**Computed substitution energy and distance to the site's neighbours for mercury-doped crystals**

We used VASP with PBEsol to calculate the substitution energy and distance to the site's neighbours of 13 mercury-doped crystals. The table shows the values.

```
crystal     crystal structure                      defect  substitution energy (eV)  mean distance to neighbours (Å)
Al2GaN3                    Cm  Hg-doped, cell of 36 atoms                      7.09                            2.204
InAlN2                  I-42d  Hg-doped, cell of 40 atoms                      6.73                            2.226
In3TlN4                  P3m1  Hg-doped, cell of 32 atoms                      3.21                            2.273
AlIn2N3                  P3m1  Hg-doped, cell of 24 atoms                      5.32                            2.288
Sc3AlN4                  R-3m  Hg-doped, cell of 32 atoms                      6.83                            2.299
GaP                  wurtzite  Hg-doped, cell of 36 atoms                      1.85                            2.483
AlGaInP3                 P3m1  Hg-doped, cell of 24 atoms                      2.05                            2.496
NaF                 rock salt  Hg-doped, cell of 32 atoms                      4.60                            2.505
AlInP2                    R3m  Hg-doped, cell of 28 atoms                      1.39                            2.506
NaIO2F2                  Cmcm  Hg-doped, cell of 24 atoms                      4.64                            2.544
Cu2ZnSnSe4              I-42m  Hg-doped, cell of 32 atoms                      0.57                            2.637
ScAl2InS6                  R3  Hg-doped, cell of 40 atoms                      3.70                            2.845
Li9Al4                   C2/m  Hg-doped, cell of 26 atoms                     −0.57                            2.935
```

Crystals with a larger distance to the site's neighbours mostly have a lower substitution energy. An exception is Hg-doped NaIO2F2. Its distance to the site's neighbours is larger than that of Hg-doped GaP (2.544 Å against 2.483 Å), but its substitution energy is higher: 4.64 eV against 1.85 eV. The distance to the site's neighbours of Hg-doped In3TlN4 (2.273 Å) is close to that of Hg-doped Sc3AlN4 (2.299 Å). The substitution energy, however, is 3.21 eV for Hg-doped In3TlN4 and 6.83 eV for Hg-doped Sc3AlN4.

All defects are neutral, and their energies refer to exchange of atoms with the pure elements.